Results for crystals that contain oxygen: net spin moment per atom and band gap

The values below were calculated, not measured. They cover net spin moment per atom and band gap for 7 crystals that contain oxygen and were obtained with PBE in CP2K. These calculations used structures relaxed previously with r2SCAN. The mean atomic mass came from the formula, not from the calculations.

\begin{tabular}{lrrr}
\hline
crystal & net moment per atom (μB) & band gap (eV) & mean atomic mass (u) \\
\hline
MnAl2O4 (spinel) & 0.00 & 2.516 & 24.70 \\
SrTi2B2O7 (R32) & 0.17 & 0.316 & 26.41 \\
Hf2TiMoO8 (Pmm2) & 0.04 & 0.000 & 52.40 \\
NaV2O5 (Cmcm) & 0.12 & 0.387 & 25.61 \\
Cr2O3 (R-3c) & 0.00 & 1.775 & 30.40 \\
V2Mn2O7 (C2/m) & 0.91 & 0.229 & 29.43 \\
BaTiFe2O6 (R3) & 0.00 & 0.950 & 39.29 \\
\hline
\end{tabular}

In most pairs of crystals, the one with the larger band gap had the smaller net spin moment per atom. SrTi2B2O7 and Hf2TiMoO8 did not fit the tendency. SrTi2B2O7 had the larger band gap, 0.316 eV against 0.000 eV, and still the larger net spin moment per atom, 0.17 μB against 0.04 μB.

In band gap, the table spanned 0.000 eV (Hf2TiMoO8) to 2.516 eV (MnAl2O4). Of the crystals listed, 3 contain titanium. Their mean band gap was 0.422 eV, that of the others 1.227 eV.